For 10 crystals that contain niobium, the mean nearest-neighbour distance and formation energy were calculated with r2SCAN, using VASP 6.6.1. The results are given in the table below.

```
crystal,structure,mean nearest-neighbour distance (Å),formation energy (eV/atom)
Ba2ScNbO6,Amm2,2.138,-3.420
ZrNb2N3,P2/m,2.216,-1.431
TaNb5N6,Imm2,2.224,-1.378
Hf3Nb2SiN6,P-3m1,2.141,-1.275
Ta5NbC3N3,Amm2,2.107,-0.855
NbMo2N3,P6_3/mmc,2.188,-0.734
TaNbAs4,P2/m,2.605,-0.579
YNb6Sn6,P6/mmm,2.935,-0.362
Nb15Al,Pm-3m,2.840,-0.046
NbCu5,R-3c,2.548,0.169
```

The formation energy ranges from -3.420 eV/atom for Ba2ScNbO6 to 0.169 eV/atom for NbCu5. In most cases, the crystals with a larger mean nearest-neighbour distance are also those with a higher formation energy. An exception is found in ZrNb2N3 and Ta5NbC3N3: although the mean nearest-neighbour distance of ZrNb2N3 is larger (2.216 Å against 2.107 Å), its formation energy is lower than that of Ta5NbC3N3 (-1.431 eV/atom against -0.855 eV/atom). A further exception is TaNb5N6. Its mean nearest-neighbour distance of 2.224 Å is larger than the 2.188 Å of NbMo2N3, yet its formation energy, -1.378 eV/atom, is lower than that of NbMo2N3 (-0.734 eV/atom). Although the mean nearest-neighbour distance of Ba2ScNbO6 (2.138 Å) is close to that of Ta5NbC3N3 (2.107 Å), their formation energy differs clearly: -3.420 eV/atom against -0.855 eV/atom.